## Table of quasiparticle mass enhancement, Sommerfeld coefficient, maximum instantaneous d-shell moment and maximum lasting d-shell moment for crystals that contain sulfur

Values of quasiparticle mass enhancement, Sommerfeld coefficient, maximum instantaneous d-shell moment and maximum lasting d-shell moment for 13 crystals that contain sulfur are given below. They were computed with w2dynamics using PBEsol+DMFT. All structures had been relaxed beforehand using rVV10. The DMFT results are for the paramagnetic state at 600 K.

\begin{tabular}{lrrrrr}
\hline
crystal & structure & mass enhancement & Sommerfeld coefficient γ (mJ/(K²·mol of atoms)) & max. instantaneous moment of a d shell (μB) & max. lasting moment of a d shell (μB) \\
\hline
HfVSe2S2 & P-3m1 & 2.047 & 7.662 & 1.984 & 1.14 \\
VPt2S6 & C2/m & 1.992 & 4.466 & 1.935 & 1.11 \\
HfVSe2S2 & P3m1 & 1.945 & 5.627 & 1.986 & 1.09 \\
VSnS4 & P-3m1 & 1.883 & 6.533 & 1.919 & 0.95 \\
ZrVS4 & P-3m1 & 1.829 & 6.120 & 1.917 & 0.93 \\
HfVS4 & P-3m1 & 1.800 & 5.623 & 1.910 & 0.89 \\
CrCo2S4 & P-42m & 1.734 & 4.927 & 1.944 & 0.67 \\
TiVS4 & P-3m1 & 1.561 & 3.140 & 1.873 & 0.63 \\
NbPt2S6 & C2/m & 1.277 & 1.872 & 1.692 & 0.48 \\
VS2 & P6\_3mc & 1.429 & 3.082 & 1.838 & 0.43 \\
MoS2 & P6\_3mc & 1.098 & 1.003 & 1.782 & 0.11 \\
Ga2CuS4 & P-3m1 & 1.060 & 0.947 & 0.528 & 0.08 \\
MoS3 & Cmcm & 1.051 & 0.819 & 1.754 & 0.08 \\
\hline
\end{tabular}

The data show a general tendency for quasiparticle mass enhancement to increase as Sommerfeld coefficient increases. One exception: Sommerfeld coefficient is 6.120 mJ/(K²·mol of atoms) for ZrVS4 and 4.466 mJ/(K²·mol of atoms) for VPt2S6, while quasiparticle mass enhancement is 1.829 for ZrVS4 and 1.992 for VPt2S6, so the quasiparticle mass enhancement of ZrVS4 is smaller despite its larger Sommerfeld coefficient. Sommerfeld coefficient: maximum 7.662 mJ/(K²·mol of atoms) for HfVSe2S2 (P-3m1), minimum 0.819 mJ/(K²·mol of atoms) for MoS3.